This table lists maximum gap near the Fermi level and maximum atomic spin moment for 13 point defects in crystals that contain magnesium, all calculated with PBEsol in VASP 6.6.1. Before any of this, the crystal structures were relaxed using PBE.

\begin{tabular}{lrrrr}
\hline
crystal & crystal structure & defect & max. gap near the Fermi level (eV) & max. spin moment of an atom (μB) \\
\hline
CaMgC4 & Cm & C vacancy (site 4 of 4), cell of 23 atoms & 0.38 & 0.73 \\
Li2MgMn3O8 & R-3m & Li vacancy, cell of 27 atoms & 0.69 & 2.74 \\
MgGeP2 & I-42d & P vacancy, cell of 31 atoms & 0.72 & 0.10 \\
MgCdO2 & P3m1 & Cd vacancy, cell of 35 atoms & 0.90 & 0.29 \\
Y2MgTe4 & P-6m2 & Y-on-Mg antisite, cell of 28 atoms & 1.05 & 0.14 \\
MgZn2O3 & Cmc2\_1 & Zn vacancy (site 1 of 2), cell of 23 atoms & 1.58 & 0.35 \\
MgZnSi2N4 & P2\_1 & Si-on-N antisite (site 2 of 4), cell of 32 atoms & 1.88 & 0.18 \\
Mg2GeSnO6 & R3 & Mg vacancy (site 2 of 2), cell of 39 atoms & 1.94 & 0.27 \\
Mg2C2S3O3 & C2 & N-doped, cell of 30 atoms & 2.15 & 0.35 \\
Mg3ZnF8 & Pmmm & Ag-doped, cell of 36 atoms & 3.48 & 0.58 \\
MgAl2O4 & Imma & Zn-doped, cell of 28 atoms & 3.85 & 0.13 \\
KMgF3 & cubic perovskite & Bi-doped, cell of 35 atoms & 4.71 & 0.49 \\
MgSiO3 & R32 & Mg-on-Si antisite, cell of 40 atoms & 4.96 & 0.26 \\
\hline
\end{tabular}

The Mg-on-Si antisite in MgSiO3 has the largest maximum gap near the Fermi level here, 4.96 eV. At the other end is the C vacancy in CaMgC4, with 0.38 eV. If you try to line up maximum atomic spin moment against maximum gap near the Fermi level here, no pattern really shows up.